Calculated electron affinity, ionisation energy, mean nearest-neighbour distance and surface energy of films that contain antimony

The following table gives the calculated electron affinity, ionisation energy, mean nearest-neighbour distance and surface energy of 15 films that contain antimony. The calculations were carried out with PBE in VASP.

\begin{tabular}{lrrrrrr}
\hline
crystal & crystal structure & film & electron affinity (eV) & ionisation energy (eV) & mean nearest-neighbour distance (Å) & surface energy (J/m²) \\
\hline
Li2TaSbO6(11-20) & R-3 & 7.8 Å & 5.1 & 7.152 & 1.93 & 1.321 \\
Al4SbAsP2(010) & Cm & 6.1 Å & 5.0 & 5.257 & 2.41 & 0.711 \\
AlGaSbAs(11-20) & R3m & 6.3 Å & 4.8 & 4.929 & 2.53 & 0.555 \\
Al2InSb3(010) & Imm2 & 6.7 Å & 4.7 & 4.750 & 2.72 & 0.545 \\
Al2InSb2As(010) & Cm & 6.6 Å & 4.7 & 4.884 & 2.58 & 0.514 \\
Al2Ga3Sb5(11-20) & R3m & 6.6 Å & 4.6 & 4.712 & 2.69 & 0.507 \\
CsSbF6(11-20) & R-3 & 12.2 Å & 4.4 & 9.419 & 2.08 & 0.070 \\
AlSb(110) & zinc blende & 13.2 Å & 4.1 & 4.823 & 2.69 & 0.546 \\
Al5GaSb6(010) & Cm & 13.2 Å & 4.0 & 4.754 & 2.69 & 0.559 \\
Na2BiSbO4(100) & C2 & 14.7 Å & 4.0 & 5.519 & 2.13 & 0.407 \\
AlGa4SbAs4(100) & Imm2 & 8.3 Å & 4.0 & 4.749 & 2.49 & 0.544 \\
Al2In3Sb3As2(100) & Imm2 & 8.9 Å & 4.0 & 4.728 & 2.66 & 0.422 \\
Ga5Sb2As2P(100) & Imm2 & 8.3 Å & 3.9 & 4.826 & 2.48 & 0.494 \\
In5Sb2As2P(11-20) & R3m & 4.5 Å & 3.7 & 5.029 & 2.66 & 0.307 \\
BaCd2BiSb(11-20) & P3m1 & 4.9 Å & 3.0 & 4.061 & 3.02 & 0.324 \\
\hline
\end{tabular}

A tendency is seen for the electron affinity to increase with the surface energy: crystals with a higher surface energy mostly show a larger electron affinity. The tendency does not hold for Al5GaSb6(010) and Al2InSb2As(010). Here Al5GaSb6(010) has the higher surface energy (0.559 J/m², against 0.514 J/m² for Al2InSb2As(010)), but its electron affinity, 4.0 eV, is smaller than the 4.7 eV found for Al2InSb2As(010). The values of the electron affinity extend from 3.0 eV, obtained for BaCd2BiSb(11-20), up to 5.1 eV, obtained for Li2TaSbO6(11-20).